## Table of density and lattice parameter a for crystals with the antifluorite structure

The values in the table are computed ones: the density and lattice parameter a of 17 crystals with the antifluorite structure, from PET-OMAD-S runs in UPET. The mean atomic mass is included for reference and is simply worked out from the formula of each crystal.

| crystal | density (g/cm³) | a (Å) | mean atomic mass (u) |
|---|---|---|---|
| Li2S | 1.69 | 5.652 | 15 |
| Be2Si | 2.10 | 5.263 | 15 |
| Mg2C | 2.52 | 5.429 | 20 |
| Be2Ge | 3.94 | 5.345 | 30 |
| Ti2Ni | 5.34 | 5.770 | 51 |
| Si2Sn | 4.31 | 6.457 | 58 |
| Cu2Se | 7.33 | 5.717 | 69 |
| Rh2P | 9.56 | 5.479 | 79 |
| Al2Ir | 8.14 | 5.855 | 82 |
| Cu2Te | 7.55 | 6.074 | 85 |
| Ag2Se | 7.88 | 6.287 | 98 |
| Zn2Au | 10.12 | 5.992 | 109 |
| Ag2Sn | 8.45 | 6.405 | 111 |
| Ga2Pt | 10.71 | 5.919 | 112 |
| In2Pd | 8.68 | 6.359 | 112 |
| In2Au | 10.13 | 6.539 | 142 |
| Hg2Ge | 11.09 | 6.572 | 158 |

The lattice parameter a spans the range from 5.263 Å for Be2Si to 6.572 Å for Hg2Ge. If you compare two crystals from the table, the one with the higher mean atomic mass usually also has the larger lattice parameter a. The tendency does not hold for Ga2Pt and Si2Sn. The mean atomic mass of Ga2Pt is higher, 112 u compared with 58 u, but its lattice parameter a, 5.919 Å, is smaller than that of Si2Sn, 6.457 Å. A further exception is Rh2P compared with Ti2Ni: Rh2P has the higher mean atomic mass (79 u against 51 u), yet its lattice parameter a is smaller (5.479 Å against 5.770 Å).